# Values of gap between filled and empty levels, outward shift of the neighbours and maximum shift of a host atom in point defects in crystals that contain nitrogen

Here we report calculated gap between filled and empty levels, outward shift of the neighbours and maximum shift of a host atom for 6 point defects in crystals that contain nitrogen. All values come from LDA calculations run in VASP.

| crystal | crystal structure | defect | gap between filled and empty levels (eV) | mean outward shift of neighbours (Å) | max. shift of a host atom (Å) |
|---|---|---|---|---|---|
| In6SbAs3N2 | P3m1 | N vacancy (site 2 of 2), cell of 35 atoms | 0.0 | −0.02 | 0.95 |
| ScAlInN3 | P3m1 | Sc vacancy, cell of 23 atoms | 0.0 | 0.11 | 0.12 |
| Si3Ge3N8 | Pm | Si-on-Ge antisite (site 1 of 3), cell of 28 atoms | 3.5 | −0.07 | 0.08 |
| GaInN2 | P3m1 | In-on-Ga antisite (site 1 of 4), cell of 48 atoms | 0.1 | 0.16 | 0.16 |
| YScAlN3 | P3m1 | Al-on-Sc antisite, cell of 24 atoms | 0.4 | −0.06 | 0.10 |
| YAl2In2N5 | R3m | Al-on-In antisite (site 2 of 2), cell of 40 atoms | 1.1 | −0.13 | 0.14 |

Crystals with a larger gap between filled and empty levels mostly show a smaller outward shift of the neighbours, although not every pair need follow this. One exception is given by the In-on-Ga antisite in GaInN2 and the N vacancy in In6SbAs3N2: the gap between filled and empty levels is larger for the In-on-Ga antisite in GaInN2 (0.1 eV) than for the N vacancy in In6SbAs3N2 (0.0 eV), while the outward shift of the neighbours is larger for the In-on-Ga antisite in GaInN2 (0.16 Å) than for the N vacancy in In6SbAs3N2 (−0.02 Å).